Table of distance to the site's neighbours and change in volume per atom for point defects in crystals that contain nitrogen

Using UPET with PET-OMat-S, I obtained distance to the site's neighbours and change in volume per atom for 15 point defects in crystals that contain nitrogen. These are listed in the table.

```
crystal     crystal structure                      defect  mean distance to neighbours (Å)  change in volume (%)
GaBPN                  Pmn2_1  Hg-doped, cell of 32 atoms                           2.2423                   5.5
MgSnN2                   P3m1                     5.56% O                           2.2201                   0.5
Zr2CN                    R-3m                    7.14% Hf                           2.3038                  -0.3
Ti4AlN3              P6_3/mmc                     16.7% O                           2.2230                   0.5
B2PN                      R3m  Ge-doped, cell of 28 atoms                           1.9723                   1.0
Zr3HfC2N2                  Cm                       25% S                           2.4949                   5.5
Zr3Hf3C2N2                 Pm  Se-doped, cell of 30 atoms                           2.5386                   3.9
MoN                    P6_3mc   S-doped, cell of 32 atoms                           2.3735                   2.7
Nb4N5                    I4/m                       20% P                           2.4492                  11.5
Nb2CN                    Imm2                       25% S                           2.3966                   5.2
Al2GaInN4                  Pm                    12.5% Ge                           1.9189                   0.5
Hf2Ti2CN3                R-3m                     16.7% P                           2.5609                   6.3
Y2Sc5InN8                Cmmm                    16.7% Zr                           2.2374                  -1.0
AlGa4InN6                P3m1                    8.33% Fe                           2.0102                   0.3
TaNb2N3                 P-6m2  Mo-doped, cell of 24 atoms                           2.2118                  -0.6
```

Of all the crystals, Nb4N5 with 20% P has the largest change in volume per atom, at 11.5 %, and Y2Sc5InN8 with 16.7% Zr has the smallest, at -1.0 %. The distance to the site's neighbours and the change in volume per atom tend to rise together: a larger distance to the site's neighbours usually comes with a larger change in volume per atom. This does not hold for Zr2CN with 7.14% Hf and Ge-doped B2PN. Although Zr2CN with 7.14% Hf has the larger distance to the site's neighbours (2.3038 Å against 1.9723 Å), its change in volume per atom of -0.3 % is smaller than that of Ge-doped B2PN, 1.0 %. I separated the 3 crystals that contain indium from the rest. Their mean change in volume per atom is -0.1 %, that of the rest 3.5 %. Although the distance to the site's neighbours of Hg-doped GaBPN (2.2423 Å) is close to that of Y2Sc5InN8 with 16.7% Zr (2.2374 Å), their changes in volume per atom differ clearly, at 5.5 % and -1.0 %.